## The lattice parameter c and effective electron mass of crystals of space group C2/m that contain oxygen as calculated

Calculations with PBEsol in the unnamed code supply the lattice parameter c and effective electron mass of 9 crystals of space group C2/m that contain oxygen, and the table collects the results. While the other values are calculated, the mean atomic mass simply follows from the chemical formula of each crystal.

| crystal | mean atomic mass (u) | c (Å) | electron mass (mₑ) |
|---|---|---|---|
| ScAlIn2O6 | 39.76 | 5.1817 | 0.299 |
| ScAlGa2O6 | 30.74 | 4.8693 | 0.345 |
| Lu2ScAlO6 | 51.79 | 5.2994 | 0.547 |
| Pb2SO5 | 65.81 | 7.0486 | 0.573 |
| Pb2TeO5 | 77.75 | 7.3325 | 0.614 |
| La2ScInO6 | 53.36 | 5.7513 | 0.865 |
| Y2ScAlO6 | 34.57 | 5.3759 | 0.925 |
| La2ScAlO6 | 44.58 | 5.5543 | 0.947 |
| La2ScGaO6 | 48.85 | 5.6203 | 1.051 |

If we order the crystals by lattice parameter c, we see that those with a larger lattice parameter c mostly also have a higher mean atomic mass, though not in every case. La2ScAlO6 and Lu2ScAlO6 run against this tendency. La2ScAlO6 has the larger lattice parameter c (5.5543 Å against 5.2994 Å), while its mean atomic mass of 44.58 u is lower than the 51.79 u of Lu2ScAlO6. Averaged over the 5 crystals that contain aluminium, the lattice parameter c comes to 5.2561 Å. The remaining crystals give a mean of 6.4382 Å.